### Crystals that contain hafnium: density, Fermi velocity and elastic constant C33

Below are density, Fermi velocity and elastic constant C33 for 9 crystals that contain hafnium. The values were computed with PBE, using VASP.

```
crystal          density (g/cm³)  mean Fermi velocity (×10⁵ m/s)  C33 (GPa)
HfMoC (P3m1)              11.171                            2.10      384.1
HfWC (P3m1)               14.646                            2.21      457.0
Hf2Si (R-3m)              10.163                            3.11      155.2
Hf2Zn (I4/mmm)            11.806                            3.90      137.4
HfVCN (P4/mmm)             9.860                            4.18      652.5
HfAlC2 (P4/mmm)            8.259                            4.29      344.1
Hf2CdAg (P4mm)            11.490                            5.30      118.8
HfGeN2 (P4/mmm)            9.699                            7.00      355.8
HfWC2 (P4/mmm)            14.135                            7.61      695.8
```

The highest elastic constant C33 belongs to HfWC2, at 695.8 GPa. The lowest belongs to Hf2CdAg, at 118.8 GPa. For these crystals, elastic constant C33 and density are not related in any evident way.